Using the unnamed code with r2SCAN, we computed formation energy, density and lattice parameter a for 19 crystals of space group Pmm2 that contain platinum. The values follow.

```
crystal	formation energy (eV/atom)	density (g/cm³)	a (Å)
PtIrW2	-0.283	20.849	2.7576
PtIrWMo	-0.319	18.501	2.7490
AgPtW2	0.267	17.781	2.7365
NbPt2Mo	-0.534	15.367	2.7624
AlPt2Mo	-0.536	14.253	2.7409
Ti2TaPt3Rh6	-0.781	14.174	3.8428
PtRhMo2	-0.291	13.757	2.7275
Ti2TaCo6Pt3	-0.363	13.286	3.6871
AgPtMo2	0.121	13.209	2.7264
NiPtMo2	-0.150	13.088	2.6845
CuPtMo2	-0.065	12.942	2.6885
ZnCuAgPt	-0.135	12.408	2.7785
ZnCd2Pt	-0.215	11.661	2.9996
ZrHf5Ni3Pt3Ge6	-0.926	11.214	4.2204
Zr2Hf4Ni3Pt3Ge6	-0.935	10.733	4.2226
Zn2Cd4PdPt	-0.223	10.606	3.0085
Ni2PtSi2Ge	-0.315	9.334	3.2662
Pd2PtRuSi8	-0.307	6.529	4.0323
Co2PtRuSi8	-0.391	6.376	3.8050
```

Of all entries, Zr2Hf4Ni3Pt3Ge6 has the largest lattice parameter a, at 4.2226 Å, and NiPtMo2 the smallest, at 2.6845 Å. A larger lattice parameter a mostly goes with a lower formation energy. One case against the tendency is Zn2Cd4PdPt versus AlPt2Mo: lattice parameter a 3.0085 Å against 2.7409 Å, but formation energy -0.223 eV/atom against -0.536 eV/atom, so the formation energy of Zn2Cd4PdPt is higher. Likewise, ZnCuAgPt has a larger lattice parameter a than PtRhMo2 (2.7785 Å versus 2.7275 Å) but a higher formation energy (-0.135 eV/atom versus -0.291 eV/atom). Mean lattice parameter a: 3.9031 Å for the 3 crystals that contain germanium, 3.0454 Å for the others.